Listed here are 13 point defects in crystals that contain germanium together with their defect formation energy and outward shift of the neighbours, each obtained from a PBEsol calculation in the unnamed code.

| crystal | crystal structure | defect | defect formation energy (eV) | mean outward shift of neighbours (Å) |
|---|---|---|---|---|
| Si6GeC5 | Cm | C-on-Si antisite (site 3 of 6), cell of 36 atoms | 3.30 | -0.254 |
| GeO2 | P3_121 | O vacancy, cell of 26 atoms | 0.69 | -0.277 |
| Ti3Co3SiGe2 | P-6 | Co vacancy, cell of 26 atoms | 1.90 | -0.061 |
| Ti6SiGe2 | P-62m | Si vacancy, cell of 53 atoms | 2.95 | -0.141 |
| Si4Ge3C | P-43m | C-on-Si antisite, cell of 64 atoms | 2.48 | -0.362 |
| Ti8Si5Ge3 | P2/m | Si vacancy (site 4 of 4), cell of 31 atoms | 2.35 | -0.028 |
| Si4GeC2 | R3m | Si vacancy (site 4 of 8), cell of 41 atoms | -0.86 | -0.032 |
| Si7Ge | R3 | Si-on-Ge antisite, cell of 32 atoms | -0.18 | -0.045 |
| GeSn | zinc blende | Ge vacancy, cell of 31 atoms | 1.71 | -0.449 |
| CuIrGeS4 | Imma | Cu vacancy, cell of 27 atoms | 1.10 | -0.003 |
| Ge7Sn | Pmn2_1 | Ge-on-Sn antisite, cell of 32 atoms | 0.26 | -0.117 |
| Cu2HgGeS4 | I-42m | Ge-on-Hg antisite, +1.5% biaxial strain in the (001) plane, cell of 32 atoms | 0.62 | 0.027 |
| LaIr3Ge2 | P6/mmm | La vacancy, cell of 35 atoms | 4.67 | -0.019 |

The defect formation energy ranges from -0.86 eV for the Si vacancy in Si4GeC2 to 4.67 eV for the La vacancy in LaIr3Ge2. Plotted against each other, the outward shift of the neighbours and the defect formation energy of these crystals scatter without a clear trend.

All defects are treated as neutral, with energies given for atoms exchanged with the pure elements.